**Calculated density of states near the Fermi level and work function for films with (001) faces**

Here we have 11 films with (001) faces, and for each one the table lists the density of states near the Fermi level and work function, which we calculated with PBE in CP2K 2026.2. One thing to keep in mind: the structures were relaxed beforehand with a different method, PBEsol.

```
crystal,crystal structure,film,DOS within 0.2 eV of the Fermi level (states/eV per atom),work function (eV)
CoPtSi2(001),P2_1,4.7 Å,0.54,4.99
TaSiGe(001),C2,13.3 Å,0.53,4.41
AuSn4(001),Ccce,9.8 Å,0.44,4.38
NbSi2(001),I4/mmm,16.4 Å,0.32,4.36
YSb(001),rock salt,9.2 Å,0.14,4.05
ReTe2(001),Pa-3,13.1 Å,0.57,4.04
Nb5Te4(001),I4/m,5.4 Å,0.75,4.02
TiSiGe(001),C2/c,8.6 Å,0.85,3.98
Hf2TaC3(001),I4/mmm,20.4 Å,0.19,3.59
YNi(001),Pnma,8.1 Å,0.73,3.06
LuS(001),rock salt,10.6 Å,0.45,2.31
```

For density of states near the Fermi level, the two ends are TiSiGe(001) at 0.85 states/eV per atom and YSb(001) at 0.14 states/eV per atom. Work function and density of states near the Fermi level don't seem to be connected in any clear way for these crystals. Compare YSb(001) and TiSiGe(001). Their work function is nearly the same, 4.05 eV and 3.98 eV, but their density of states near the Fermi level differs clearly, 0.14 states/eV per atom against 0.85 states/eV per atom.